A comparison of surface energy and maximum atomic spin moment in films that contain chromium

The table below lists the surface energy and maximum atomic spin moment of 8 films that contain chromium, calculated with r2SCAN in the unnamed plane-wave code.

| crystal | crystal structure | film | surface energy (J/m²) | max. spin moment of an atom (μB) |
|---|---|---|---|---|
| CsCrS2(11-20) | R-3m | 3.7 Å | 0.23 | 2.77 |
| NaCrSe2(11-20) | R-3m | 3.7 Å | 0.56 | 2.94 |
| CrIn2TeO8(010) | Cmmm | 6.9 Å | 0.60 | 1.80 |
| NaCrS2(11-20) | R-3m | 3.5 Å | 0.68 | 2.73 |
| Sr2CrO4(001) | I4/mmm | 12.5 Å | 0.70 | 1.65 |
| CrAg2O2(10-10) | P-3m1 | 5.0 Å | 1.20 | 2.34 |
| Ti2CrN3(010) | Immm | 8.3 Å | 1.28 | 2.79 |
| TaCrO4(110) | I4_1md | 7.0 Å | 1.47 | 2.40 |

Of all entries, NaCrSe2(11-20) has the largest maximum atomic spin moment and Sr2CrO4(001) the smallest maximum atomic spin moment, at 2.94 μB and 1.65 μB respectively. No clear relation between surface energy and maximum atomic spin moment is apparent in this table. Taking separately the 4 crystals that contain oxygen, one finds a mean maximum atomic spin moment of 2.05 μB for them and of 2.81 μB for the rest.